# Survey of ionisation energy, electron affinity and band gap across films that contain phosphorus

The table below lists the ionisation energy, electron affinity and band gap of 7 films that contain phosphorus, calculated with LDA in SIESTA. All structures were first relaxed using PBEsol, and the present calculations were performed on these relaxed structures.

```
crystal            crystal structure    film  ionisation energy (eV)  electron affinity (eV)  band gap (eV)
AlGa2In2P5(11-20)                R3m   4.0 Å                     5.6                    3.75           1.87
InP(110)                 zinc blende   4.2 Å                     5.4                    3.70           1.72
AlGa4P5(11-20)                   R3m   7.7 Å                     5.5                    4.33           1.12
Al2AsP(11-20)                    R3m  17.8 Å                     5.5                    4.60           0.92
SiGeP2(010)                       Cm   3.5 Å                     5.1                    4.57           0.50
In2AsP(110)                    I-42d   6.3 Å                     5.1                    4.70           0.44
Al5As4P(100)                   I-4m2   6.0 Å                     5.4                    5.19           0.24
```

The data suggest an inverse tendency: where the band gap is larger, the electron affinity is usually smaller. An exception is AlGa2In2P5(11-20). Its band gap (1.87 eV) is larger than that of InP(110) (1.72 eV), yet its electron affinity, 3.75 eV, is larger than the 3.70 eV of InP(110). Among the crystals in the table, AlGa2In2P5(11-20) has the largest band gap, at 1.87 eV, and Al5As4P(100) has the smallest band gap, at 0.24 eV.